Computed Poisson's ratio, minimum direct gap, longitudinal speed of sound and static permittivity of crystals of three elements

Listed: 17 crystals of three elements, with their Poisson's ratio, minimum direct gap, longitudinal speed of sound and static permittivity from PBEsol calculations in VASP 6.6.1.

```
crystal      structure  Poisson's ratio  minimum direct gap (eV)  longitudinal speed of sound (km/s)  static relative permittivity
K2PtH6           Fm-3m            0.274                     3.97                                2.94                           5.7
SiSn6O8          F-43m            0.286                     1.60                                3.67                          14.1
K2BaS2           P-3m1            0.288                     2.81                                3.97                          10.2
LiYSe2            R-3m            0.243                     2.56                                4.19                          18.2
LiTaSe2       P6_3/mmc            0.218                     1.53                                4.23                          15.7
NaLi5Sb2          P3m1            0.198                     1.36                                4.30                          12.9
TiSiO4          Pmc2_1           −0.001                     3.74                                4.70                           5.2
Ta2CdO6           C2/m            0.313                     3.75                                4.80                          14.8
YGaN2            P-4m2            0.390                     1.75                                5.80                          13.5
AlCuS2           I-42d            0.326                     1.76                                6.25                           8.7
Be4Se3S          P-43m            0.224                     2.38                                6.37                           7.7
TiNiGe    half-Heusler            0.263                     1.35                                6.42                          27.8
CaSiF6           Fm-3m            0.319                     7.49                                6.57                           4.4
Al4AsP3          I-42m            0.275                     1.40                                7.22                          10.8
Sc2ZnO4         spinel            0.297                     2.96                                7.73                          16.8
ScAlO3            C2/m            0.294                     4.38                                8.67                          11.9
B4PN3               Pm            0.151                     1.49                               13.84                           9.5
```

In this table, Poisson's ratio and longitudinal speed of sound show no clear relation. Of all entries, B4PN3 has the highest longitudinal speed of sound and K2PtH6 the lowest: 13.84 km/s and 2.94 km/s.